The table below holds calculated values of volume per atom and bulk modulus for 7 crystals that contain gallium. All of them come from HSE12s runs in the unnamed plane-wave code.

| crystal | structure | volume per atom (Å³) | bulk modulus (GPa) |
|---|---|---|---|
| AlGaAu2O4 | R-3m | 11.428 | 193.66 |
| GaCuTeS | Cc | 23.051 | 61.64 |
| AlGaCu2O4 | R-3m | 10.334 | 184.13 |
| AlGaAg2O4 | R-3m | 11.378 | 170.60 |
| Ga2Cu2Te3S | C2 | 25.346 | 55.51 |
| GaCu7 | Fm-3m | 12.423 | 117.02 |
| Ga2Cu2TeS3 | C2 | 21.013 | 67.60 |

The volume per atom and the bulk modulus largely move in opposite directions. AlGaAu2O4 and AlGaCu2O4 go against this tendency: AlGaAu2O4 has the larger volume per atom (11.428 Å³ against 10.334 Å³), yet its bulk modulus is higher (193.66 GPa against 184.13 GPa).